# Overview of the calculated shear modulus, longitudinal speed of sound and volume per atom of crystals that contain sulfur

The table reports shear modulus, longitudinal speed of sound and volume per atom for 16 crystals that contain sulfur. These values were not measured but calculated, with MACE-MPA-0 in MACE 0.3.16.

| crystal | structure | shear modulus (GPa) | longitudinal speed of sound (km/s) | volume per atom (Å³) |
|---|---|---|---|---|
| FeCo2S4 | spinel | 64 | 6.9 | 14.32 |
| Si2CSO | Cc | 41 | 6.5 | 15.94 |
| Mg2ScCuS4 | I-42m | 17 | 5.5 | 22.32 |
| Li8Se3S | Pm-3m | 28 | 5.3 | 17.74 |
| VGeS4 | I4_1md | 26 | 5.2 | 18.86 |
| Mg2ZnCdS4 | Pm | 20 | 5.1 | 23.15 |
| Mg3TeSeS | Imm2 | 17 | 4.8 | 28.05 |
| Mg4TeSe2S | P3m1 | 16 | 4.6 | 27.87 |
| ScInCu2S4 | P222_1 | 16 | 4.6 | 21.68 |
| Ge5Se3S2 | C2/m | 32 | 4.6 | 21.72 |
| Mn2Cu4PtSnS8 | Amm2 | 17 | 4.3 | 19.55 |
| MgZn5TeSe3S2 | Pm | 22 | 4.2 | 24.01 |
| CdHg2S3 | P3m1 | 15 | 3.3 | 26.86 |
| HgS | zinc blende | 15 | 3.1 | 27.14 |
| HfPtSe2S2 | Imm2 | 15 | 2.9 | 22.94 |
| TiSn3Te4S4 | C2/m | 12 | 2.9 | 28.46 |

Crystals with a higher shear modulus tend to have a higher longitudinal speed of sound as well. Counter to the trend, Ge5Se3S2 shows a longitudinal speed of sound of 4.6 km/s, which is lower than the 5.5 km/s found for Mg2ScCuS4, even though Ge5Se3S2 has the higher shear modulus (32 GPa against 17 GPa).

It should be kept in mind that such calculations do not establish whether each of these crystals can be synthesized. Some are known only as computed structures.